Table of change in volume per atom, distance to the site's neighbours and substitution energy: sulfur-doped crystals that contain nitrogen

This table holds change in volume per atom, distance to the site's neighbours and substitution energy of 12 sulfur-doped crystals that contain nitrogen. Each value is a PBEsol result from Quantum ESPRESSO.

| crystal | crystal structure | defect | change in volume (%) | mean distance to neighbours (Å) | substitution energy (eV) |
|---|---|---|---|---|---|
| Ta2W3CN4 | P-6m2 | S-doped, cell of 40 atoms | 1.597 | 2.317 | 0.49 |
| NbN | WC type | S-doped, cell of 36 atoms | 2.412 | 2.332 | 2.12 |
| YN | rock salt | S-doped, cell of 32 atoms | 2.434 | 2.589 | -0.07 |
| Si2N2O | Cmc2_1 | S-doped, cell of 30 atoms | 2.577 | 2.229 | 4.86 |
| LaY2N3 | P-3m1 | S-doped, cell of 24 atoms | 2.945 | 2.677 | -0.64 |
| Sc3InN4 | R-3m | S-doped, cell of 32 atoms | 3.182 | 2.447 | 1.22 |
| InN | wurtzite | S-doped, cell of 36 atoms | 3.190 | 2.494 | -0.35 |
| Sc3AlN4 | Cmmm | S-doped, cell of 32 atoms | 3.268 | 2.370 | 1.74 |
| ZrHfTiN3 | Imm2 | S-doped, cell of 30 atoms | 3.324 | 2.434 | 2.25 |
| Nb2WCN2 | P3m1 | S-doped, cell of 24 atoms | 3.488 | 2.330 | 1.99 |
| Hf2Mo2CN | Cmmm | S-doped, cell of 24 atoms | 3.858 | 2.334 | 2.46 |
| BN | wurtzite | S-doped, cell of 36 atoms | 4.198 | 1.801 | 8.25 |

S-doped LaY2N3 has the largest distance to the site's neighbours in the table, 2.677 Å. S-doped BN has the smallest, 1.801 Å. As a rule, where the substitution energy is higher, the distance to the site's neighbours is smaller. Against the trend, S-doped ZrHfTiN3 has a higher substitution energy than S-doped Ta2W3CN4, 2.25 eV against 0.49 eV, and a distance to the site's neighbours that is larger, 2.434 Å against 2.317 Å. Energies are for neutral defects, with atoms taken from or given to the pure elements.